Density of states near the Fermi level and outward shift of the neighbours of point defects in crystals that contain silicon

We start from a table of 13 point defects in crystals that contain silicon. The columns give the density of states near the Fermi level and outward shift of the neighbours, which were obtained from r2SCAN calculations run in the unnamed plane-wave code.

```
crystal,crystal structure,defect,DOS within 0.4 eV of the Fermi level (states/eV per atom),mean outward shift of neighbours (Å)
SiSn,Ama2,"Sn vacancy (next to 2 Si and 2 Sn), cell of 47 atoms",0.358,-0.01
TiPd5Si,P4/mmm,"Ti-on-Si antisite, cell of 28 atoms",0.356,0.05
TiTaSi4,Amm2,"Si-on-Ti antisite, cell of 30 atoms",0.334,-0.03
LaIrSi3,I4mm,"Si vacancy (5-fold site), cell of 24 atoms",0.302,0.20
Pt8Si5Ge3,Cm,"Ge-on-Pt antisite (site 5 of 6), cell of 32 atoms",0.270,0.06
NiPdSi2,Pmn2_1,"Si vacancy (site 1 of 2), cell of 31 atoms",0.257,0.00
Pt2SiGe,Pmc2_1,"Si-on-Ge antisite, cell of 32 atoms",0.249,-0.05
WMoSi3Ge,Amm2,"W-on-Ge antisite, cell of 36 atoms",0.231,0.00
Co3NiSi8,R-3m,"Co vacancy (site 2 of 2), cell of 35 atoms",0.230,-0.05
PdPt3Si4,Pm,"Pd-on-Si antisite (site 3 of 4), cell of 32 atoms",0.200,0.07
Si3Sn,R-3m,"Si vacancy (next to 1 Si and 3 Sn), cell of 31 atoms",0.162,-0.28
Si2GeSnC2,P3m1,"Si-on-Sn antisite (site 2 of 2), cell of 36 atoms",0.101,-0.22
Si7Ge2SnC6,Pm,"Sn-on-Si antisite (site 7 of 7), cell of 32 atoms",0.094,0.16
```

The largest outward shift of the neighbours in the table belongs to the Si vacancy in LaIrSi3 (0.20 Å). The smallest belongs to the Si vacancy in Si3Sn (-0.28 Å). If we sort the crystals by outward shift of the neighbours, the density of states near the Fermi level values come out in no recognisable order. The mean outward shift of the neighbours is -0.09 Å for the 4 crystals that contain tin and 0.03 Å for those that do not.